Calculations with optB88-vdW, run in SIESTA, gave the density and density of states near the Fermi level of 17 crystals of three elements, which are listed in the table.

| crystal | structure | density (g/cm³) | DOS within 0.2 eV of the Fermi level (states/eV per atom) |
|---|---|---|---|
| HfRuB | P-62m | 12.2 | 0.262 |
| PdPtTe2 | R3m | 9.6 | 0.552 |
| Al2CuIr | Heusler | 9.4 | 0.361 |
| Ni3Cu3Sn2 | Pmm2 | 9.2 | 0.555 |
| FeCo2Ni | P4/mmm | 8.7 | 0.943 |
| HfGa5Co | P4/mmm | 8.5 | 0.386 |
| PdPtS2 | R3m | 8.4 | 0.585 |
| SrRu2As2 | I4/mmm | 7.2 | 0.375 |
| CoIrSi4 | P4/mmm | 6.9 | 0.363 |
| CdSnTe2 | P4mm | 6.1 | 0.373 |
| Y2Mg3Ag5 | Amm2 | 5.9 | 0.712 |
| Ga2BiI | P-6m2 | 5.6 | 0.299 |
| MoPI | P-6m2 | 5.6 | 0.846 |
| SrZnO2 | P4/mmm | 5.4 | 0.064 |
| Ga2BiCl | P-6m2 | 5.2 | 0.274 |
| FeCoO4 | P2/m | 5.0 | 0.673 |
| GeSb2S4 | R-3m | 4.5 | 0.458 |

Comparing the density of states near the Fermi level with the density gave no clear pattern for the crystals in the table.